Distance to the site's neighbours, change in volume per atom and substitution energy of bismuth-doped crystals

This table covers 18 bismuth-doped crystals. It gives their distance to the site's neighbours, change in volume per atom and substitution energy, calculated with PET-OMAD-S. The program was UPET.

| crystal | crystal structure | defect | mean distance to neighbours (Å) | change in volume (%) | substitution energy (eV) |
|---|---|---|---|---|---|
| BeTe | wurtzite | Bi-doped, cell of 36 atoms | 2.445 | 0.4 | 2.174 |
| Li3Pb | Fm-3m | Bi-doped, cell of 32 atoms | 2.856 | 0.2 | -0.744 |
| Cu2ZnSnS4 | I-42m | Bi-doped, cell of 32 atoms | 2.629 | 1.4 | 1.068 |
| Zr4HfN4 | I4/m | Bi-doped, cell of 36 atoms | 2.445 | 1.6 | 4.759 |
| PbTe | NiAs type | Bi-doped, cell of 32 atoms | 3.193 | -0.1 | 1.042 |
| PdTe2 | Pa-3 | Bi-doped, cell of 24 atoms | 2.830 | 0.4 | -0.183 |
| Cu3SbSe4 | Pmn2_1 | Bi-doped, cell of 32 atoms | 2.738 | 1.3 | 0.981 |
| Ni3Si | Cu3Au type | Bi-doped, cell of 32 atoms | 2.584 | 3.5 | 3.309 |
| Cd3TeSe2 | P-3m1 | Bi-doped, cell of 24 atoms | 3.047 | 0.5 | 0.926 |
| SiGe | Cm | Bi-doped, −1% biaxial strain in the (10-10) plane, cell of 54 atoms | 2.635 | 0.8 | 1.447 |
| Li2Cu2TeSe | P4mm | Bi-doped, cell of 24 atoms | 2.767 | 0.0 | 1.282 |
| CdSnSb2 | R3m | Bi-doped, cell of 28 atoms | 3.010 | 0.9 | 0.499 |
| ZnCdHg2Te4 | I-4 | Bi-doped, cell of 32 atoms | 3.019 | 2.1 | 1.169 |
| MgPb2 | P-6m2 | Bi-doped, cell of 24 atoms | 3.340 | 0.3 | -0.074 |
| Al2CuAgTe4 | I-4 | Bi-doped, cell of 32 atoms | 2.673 | 0.5 | 1.458 |
| Si3Ge2SnC2 | R3m | Bi-doped, cell of 32 atoms | 2.314 | 1.6 | 1.751 |
| Cu4SeO | P-43m | Bi-doped, cell of 24 atoms | 2.539 | -0.7 | 1.311 |
| Si5Ge3 | Cm | Bi-doped, cell of 32 atoms | 2.663 | 2.2 | 1.377 |

Bi-doped Zr4HfN4 has the highest substitution energy in the table, 4.759 eV. Bi-doped Li3Pb has the lowest substitution energy, -0.744 eV. There is a negative tendency. Where the distance to the site's neighbours is larger, the substitution energy is mostly lower. Compare Bi-doped PbTe and Bi-doped PdTe2. The distance to the site's neighbours of Bi-doped PbTe is larger: 3.193 Å against 2.830 Å. But its substitution energy is higher: 1.042 eV against -0.183 eV. Bi-doped Cd3TeSe2 is also an exception. Its distance to the site's neighbours is larger than that of Bi-doped Li3Pb, 3.047 Å against 2.856 Å. Yet its substitution energy is higher: 0.926 eV against -0.744 eV. Of the crystals listed, 3 contain lead. Mean substitution energy: 0.075 eV. Mean for the remainder: 1.555 eV.

Defect energies here are for neutral defects. Atoms are exchanged with the pure elements.